**Calculated volume per atom and density of crystals of space group Immm**

For 9 crystals of space group Immm we calculated the volume per atom and density with PET-OMAD-S, using UPET 0.3.1, and collected the results in the table below. Keep in mind that the mean atomic mass is fixed by the formula alone and is not a calculated result.

```json
[
  {"crystal": "ZrHf2Nb2N5", "volume per atom (Å³)": 11.1, "mean atomic mass (u)": 70, "density (g/cm³)": 10.53},
  {"crystal": "MgZn3F8", "volume per atom (Å³)": 11.5, "mean atomic mass (u)": 31, "density (g/cm³)": 4.49},
  {"crystal": "NbPS", "volume per atom (Å³)": 15.8, "mean atomic mass (u)": 52, "density (g/cm³)": 5.46},
  {"crystal": "K2PdO2", "volume per atom (Å³)": 15.9, "mean atomic mass (u)": 43, "density (g/cm³)": 4.52},
  {"crystal": "YSe", "volume per atom (Å³)": 23.0, "mean atomic mass (u)": 84, "density (g/cm³)": 6.05},
  {"crystal": "Cd3TeSe2", "volume per atom (Å³)": 23.9, "mean atomic mass (u)": 104, "density (g/cm³)": 7.21},
  {"crystal": "K2Au3", "volume per atom (Å³)": 26.3, "mean atomic mass (u)": 134, "density (g/cm³)": 8.44},
  {"crystal": "K2PdSe2", "volume per atom (Å³)": 26.3, "mean atomic mass (u)": 69, "density (g/cm³)": 4.32},
  {"crystal": "Pb3Te2Se", "volume per atom (Å³)": 31.8, "mean atomic mass (u)": 159, "density (g/cm³)": 8.32}
]
```

Pb3Te2Se has the largest volume per atom in the table, at 31.8 Å³. The smallest volume per atom belongs to ZrHf2Nb2N5, at 11.1 Å³. As a rule, the mean atomic mass is higher where the volume per atom is larger. This is a tendency, not a strict law. Compare K2PdO2 with ZrHf2Nb2N5. Although K2PdO2 has the larger volume per atom (15.9 Å³, against 11.1 Å³), its mean atomic mass of 43 u is lower than the 70 u of ZrHf2Nb2N5. If you separate the 4 crystals that contain selenium from the others, their mean volume per atom is 26.2 Å³, against 16.1 Å³ for the remainder.